# Results for films with (110) faces: surface energy and mean nearest-neighbour distance

We calculated the surface energy and mean nearest-neighbour distance of 16 films with (110) faces with r2SCAN, using the unnamed code, and collect the values below.

| crystal | crystal structure | film | surface energy (J/m²) | mean nearest-neighbour distance (Å) |
|---|---|---|---|---|
| Cs4TlCl5(110) | I4 | 7.6 Å | 0.176 | 3.2895 |
| In(110) | I4/mmm | 19.5 Å | 0.403 | 3.3097 |
| SnSiO4(110) | C222_1 | 10.2 Å | 0.553 | 1.6865 |
| GaAlAs2(110) | I-42d | 10.0 Å | 0.803 | 2.4366 |
| LuVO4(110) | I4_1/amd | 10.0 Å | 0.960 | 1.7902 |
| LaNbO4(110) | C2/c | 14.6 Å | 1.063 | 1.9596 |
| MgNi2Sn(110) | Heusler | 12.9 Å | 1.095 | 2.5851 |
| Ti2ZnSn(110) | Pmmm | 4.7 Å | 1.315 | 2.7314 |
| WP2(110) | C2/m | 8.7 Å | 1.379 | 2.3700 |
| TiSiGe(110) | Fdd2 | 10.6 Å | 1.670 | 2.5547 |
| IrO2(110) | rutile | 9.6 Å | 1.800 | 1.9501 |
| Y4HfN5(110) | I4/m | 5.3 Å | 1.885 | 2.2214 |
| NbRuSb(110) | half-Heusler | 8.7 Å | 1.958 | 2.5433 |
| NbP(110) | I4_1md | 8.2 Å | 2.259 | 2.4762 |
| MgO(110) | rock salt | 10.4 Å | 2.485 | 2.0450 |
| W4Mo3(110) | I4/mmm | 4.4 Å | 3.167 | 2.5734 |

- The mean nearest-neighbour distance is largest for In(110) at 3.3097 Å and smallest for SnSiO4(110) at 1.6865 Å.
- We find no clear link between the mean nearest-neighbour distance and the surface energy for this set of crystals.
- NbRuSb(110) and W4Mo3(110) nearly match in mean nearest-neighbour distance (2.5433 Å and 2.5734 Å). In surface energy they are clearly apart, with 1.958 J/m² for NbRuSb(110) and 3.167 J/m² for W4Mo3(110).